The values of density, Young's modulus and elastic constant C13 shown here for 14 crystals of space group P3m1 come from PET-OMat-S calculations carried out in UPET 0.3.1.

```
crystal	density (g/cm³)	Young's modulus (GPa)	C13 (GPa)
Ge2SnTe2Se	5.8	43	20.15
Al2Ga2PN3	4.2	194	78.65
In2AuPd2	10.6	60	67.52
Zr3CrMo4N8	7.9	362	215.40
FePdPt	13.7	187	97.25
ZrHfCN	9.9	357	104.43
AlNiPt	11.4	160	120.12
MgCu3O4	4.9	77	102.46
Co5NiAg6	9.6	110	75.97
Ta2Mo3CN4	11.3	472	201.98
CoCuPt	13.4	210	109.47
Ge7Pb	5.7	71	25.13
Co10NiIr	10.3	250	84.08
Mg6TeSe4S	3.1	41	28.46
```

A higher elastic constant C13 tends to go with a higher Young's modulus, although not in every case. One exception is AlNiPt against Co10NiIr: AlNiPt has the higher elastic constant C13 (120.12 GPa against 84.08 GPa), yet its Young's modulus is lower, at 160 GPa compared with 250 GPa. Taking only the 4 crystals that contain nitrogen, the mean elastic constant C13 is 150.12 GPa. For the others it is 73.06 GPa. ZrHfCN and MgCu3O4 have almost the same elastic constant C13 (104.43 GPa and 102.46 GPa), but their Young's modulus differs clearly: 357 GPa against 77 GPa. The elastic constant C13 ranges from 20.15 GPa for Ge2SnTe2Se up to 215.40 GPa for Zr3CrMo4N8.